# Data brief on crystals of space group I-4: minimum direct gaps

For 13 crystals of space group I-4, I give the minimum direct gaps below. These are calculated values, obtained with r2SCAN+rVV10 as implemented in VASP. All calculations start from structures relaxed with PBEsol. Mean atomic masses come from the chemical formulas and are not part of the computed results.

| crystal | mean atomic mass (u) | minimum direct gap (eV) |
|---|---|---|
| Al2AsPO8 | 24 | 5.28 |
| SiGe5N8 | 36 | 2.61 |
| BaCaTiSnO6 | 44 | 3.46 |
| AlGaCu2S4 | 44 | 1.61 |
| AlGaIn2N4 | 48 | 1.36 |
| GaInCu2S4 | 55 | 0.76 |
| CuAuRe2O8 | 63 | 0.89 |
| HfSnS4 | 71 | 2.06 |
| Hf5SiN8 | 74 | 2.18 |
| AlInCu2Te4 | 97 | 1.00 |
| AlGaIn2Sb4 | 102 | 0.67 |
| ZrSnTe4 | 120 | 0.74 |
| Tl2CdTe4 | 147 | 0.18 |

On the whole, a larger minimum direct gap mostly comes with a lower mean atomic mass here. Hf5SiN8 and AlGaIn2N4 do not fit the tendency. With 2.18 eV against 1.36 eV, Hf5SiN8 has the larger minimum direct gap, while its mean atomic mass of 74 u is higher than the 48 u of AlGaIn2N4.

The 3 crystals that contain oxygen have a mean minimum direct gap of 3.21 eV. The others average 1.32 eV. For minimum direct gap, the range runs from 0.18 eV for Tl2CdTe4 up to 5.28 eV for Al2AsPO8.